Calculated formation energy, volume per atom and maximum atomic spin moment for crystals of space group I4/m

The table lists formation energy, volume per atom and maximum atomic spin moment for 9 crystals of space group I4/m, calculated at the PBE+U level with VASP.

| crystal | formation energy (eV/atom) | volume per atom (Å³) | max. spin moment of an atom (μB) |
|---|---|---|---|
| EuPd4Si4 | -0.540 | 18.37 | 6.73 |
| CdFe6O8 | -1.336 | 11.19 | 4.17 |
| MnRuPb2O6 | -1.572 | 12.75 | 3.97 |
| Sr2MnOsO6 | -2.419 | 13.10 | 4.50 |
| Sr2CrRuO6 | -2.483 | 12.31 | 2.85 |
| Sr2NiMoO6 | -2.523 | 12.56 | 1.79 |
| BaV2CuF11 | -2.968 | 12.23 | 1.28 |
| SrLiV2F11 | -3.204 | 11.26 | 1.03 |
| Sr2TaVO6 | -3.279 | 12.90 | 1.84 |

In general, the maximum atomic spin moment is larger where the formation energy is higher. BaV2CuF11 and Sr2TaVO6 go against this tendency: BaV2CuF11 has the higher formation energy (-2.968 eV/atom against -3.279 eV/atom), yet its maximum atomic spin moment is smaller (1.28 μB against 1.84 μB). EuPd4Si4 has the highest formation energy in the table (-0.540 eV/atom), and Sr2TaVO6 has the lowest formation energy (-3.279 eV/atom). The 3 crystals that contain vanadium have a mean formation energy of -3.150 eV/atom, the others one of -1.812 eV/atom.